Maximum atomic spin moment and maximum gap near the Fermi level of aluminium vacancies: calculated values

Below are 8 aluminium vacancies. Their maximum atomic spin moment and maximum gap near the Fermi level were computed at the HSE06@PBE level with GPAW. The crystal structures were relaxed beforehand with r2SCAN.

| crystal | crystal structure | defect | max. spin moment of an atom (μB) | max. gap near the Fermi level (eV) |
|---|---|---|---|---|
| AlF3 | ReO3 type | Al vacancy, cell of 31 atoms | 0.33 | 8.643 |
| Cs3AlF6 | Fm-3m | Al vacancy, cell of 39 atoms | 0.30 | 5.964 |
| Al2O3 | C2/m | Al vacancy (4-fold site), cell of 29 atoms | 0.47 | 4.139 |
| AlBN2 | R3m | Al vacancy, cell of 27 atoms | 0.30 | 2.253 |
| AlN | zinc blende | Al vacancy, cell of 53 atoms | 0.23 | 1.954 |
| Al2GaInN4 | Pm | Al vacancy (site 2 of 2), cell of 31 atoms | 0.23 | 1.386 |
| Al2CdSe4 | I-4 | Al vacancy (site 1 of 2), cell of 34 atoms | 0.20 | 1.292 |
| AlGaS3 | Cm | Al vacancy (4-fold site), cell of 29 atoms | 0.29 | 1.056 |

- There is a general trend between the maximum gap near the Fermi level and the maximum atomic spin moment. It is not strict, but a larger maximum gap near the Fermi level mostly means a larger maximum atomic spin moment.
- The Al vacancy in AlN and the Al vacancy in AlGaS3 run against this tendency. Although the Al vacancy in AlN has the larger maximum gap near the Fermi level (1.954 eV, compared with 1.056 eV for the Al vacancy in AlGaS3), its maximum atomic spin moment of 0.23 μB is smaller than the 0.29 μB of the Al vacancy in AlGaS3.
- Of all the crystals, the Al vacancy in Al2O3 has the largest maximum atomic spin moment, with 0.47 μB. At the other end stands the Al vacancy in Al2CdSe4, with 0.20 μB.